Here are 6 point defects in crystals that contain silicon. We calculated their maximum shift of a host atom and maximum gap near the Fermi level with GFN1-xTB, using tblite.

\begin{tabular}{lrrrr}
\hline
crystal & crystal structure & defect & max. shift of a host atom (Å) & max. gap near the Fermi level (eV) \\
\hline
Si4SnC5 & Cm & Sn interstitial, cell of 31 atoms & 1.340 & 0.40 \\
Si5GeN8 & I-4 & O interstitial, cell of 29 atoms & 0.600 & 3.42 \\
Si5SnC6 & P3m1 & C-on-Si antisite (site 1 of 5), cell of 36 atoms & 0.287 & 1.77 \\
Si2Ge & I-4m2 & Si interstitial, cell of 31 atoms & 0.142 & 0.52 \\
SiGe & zinc blende & Si-on-Ge antisite, cell of 54 atoms & 0.046 & 0.34 \\
SiGe4 & C2/m & Si-on-Ge antisite (site 3 of 4), cell of 30 atoms & 0.035 & 0.29 \\
\hline
\end{tabular}

Now compare the maximum shift of a host atom with the maximum gap near the Fermi level. A larger maximum shift of a host atom mostly comes with a larger maximum gap near the Fermi level. The trend isn't perfect. Compare the Sn interstitial in Si4SnC5 with the C-on-Si antisite in Si5SnC6. Maximum shift of a host atom: 1.340 Å and 0.287 Å. Maximum gap near the Fermi level: 0.40 eV and 1.77 eV. So the Sn interstitial in Si4SnC5 has the larger maximum shift of a host atom, but its maximum gap near the Fermi level is smaller. The maximum shift of a host atom runs from 0.035 Å for the Si-on-Ge antisite in SiGe4 up to 1.340 Å for the Sn interstitial in Si4SnC5.